**The density of states near the Fermi level and work function of films that contain hafnium**

The table below lists the density of states near the Fermi level and work function of 16 films that contain hafnium, all calculated with r2SCAN in the unnamed code. Before these calculations, each structure was relaxed with another method, PBE.

```
crystal	crystal structure	film	DOS within 0.2 eV of the Fermi level (states/eV per atom)	work function (eV)
ZrHfCN(11-20)	R3m	9.8 Å	0.360	3.1
HfSi2(110)	Cmcm	7.1 Å	0.361	3.2
Zr2Hf2N3(11-20)	R3m	6.4 Å	0.578	3.4
ZrHfN(100)	Pmn2_1	4.9 Å	0.877	3.4
Hf2TiWC4(010)	C2/m	7.9 Å	0.282	3.6
ZrHfSi2(100)	P2_1/m	5.3 Å	0.557	3.7
HfNbW2C3(11-20)	R3m	4.7 Å	0.510	3.8
HfNbN2(010)	C2/m	6.1 Å	0.510	4.0
HfOs2(10-10)	P6_3/mmc	4.5 Å	0.995	4.1
Hf3NbCdPt(100)	–	12 Å, Nb at the surface	0.997	4.1
Hf4CdPt(100)	C2/m	11.5 Å	0.959	4.2
HfTiSi4(001)	C2/m	21.7 Å	0.201	4.3
ZrHf2NbSi4(010)	–	11 Å, Nb at the surface	0.615	4.3
ZrHf2TaSi4(010)	–	11 Å, Ta at the surface	0.601	4.5
HfTiSi2Ge2(110)	F222	4.4 Å	0.531	4.6
HfWO4(010)	Cmmm	3.5 Å	0.392	4.8
```

Of all the crystals in the table, Hf3NbCdPt(100) has the highest density of states near the Fermi level, at 0.997 states/eV per atom, and HfTiSi4(001) has the lowest, at 0.201 states/eV per atom. Among these crystals, no consistent link between the density of states near the Fermi level and the work function stands out. The 3 crystals that contain titanium have a mean density of states near the Fermi level of 0.338 states/eV per atom, while the rest average 0.639 states/eV per atom.